Computed surface energy, band gap and electron affinity for films with (11-20) faces

Below: surface energy, band gap and electron affinity for 12 films with (11-20) faces, as calculated with PBEsol in GPAW.

| crystal | crystal structure | film | surface energy (J/m²) | band gap (eV) | electron affinity (eV) |
|---|---|---|---|---|---|
| In2SbP(11-20) | R3m | 6.6 Å | 0.518 | 0.264 | 4.61 |
| In2PN(11-20) | R3m | 5.7 Å | 0.727 | 0.420 | 4.53 |
| Mg3Te2S(11-20) | P-3m1 | 10.0 Å | 0.604 | 0.509 | 4.18 |
| SrZn2Sb2(11-20) | P-3m1 | 9.0 Å | 0.506 | 0.726 | 3.07 |
| ZnCdO2(11-20) | P3m1 | 6.8 Å | 0.762 | 0.902 | 4.99 |
| ZnHgTeSe(11-20) | R3m | 6.5 Å | 0.290 | 1.025 | 4.27 |
| In2CS(11-20) | R3m | 3.8 Å | 0.733 | 1.056 | 4.19 |
| GaSb(11-20) | wurtzite | 4.3 Å | 0.450 | 1.280 | 3.85 |
| AlH3(11-20) | R-3c | 8.8 Å | 0.708 | 2.085 | 4.35 |
| Mg4TeSeS2(11-20) | P3m1 | 6.3 Å | 0.460 | 2.574 | 3.17 |
| K2BrCl(11-20) | R-3m | 9.0 Å | 0.248 | 4.114 | 1.58 |
| CsRbSnF6(11-20) | P3m1 | 12.4 Å | 0.255 | 5.083 | 2.94 |

A larger electron affinity tended to go with a higher surface energy in this table. Against this tendency, the surface energy of In2SbP(11-20) (0.518 J/m²) was lower than that of In2CS(11-20) (0.733 J/m²), even though In2SbP(11-20) had the larger electron affinity (4.61 eV against 4.19 eV). Similar electron affinity did not mean similar surface energy here. For ZnHgTeSe(11-20) and AlH3(11-20) the electron affinity was 4.27 eV and 4.35 eV, while the surface energy was 0.290 J/m² and 0.708 J/m².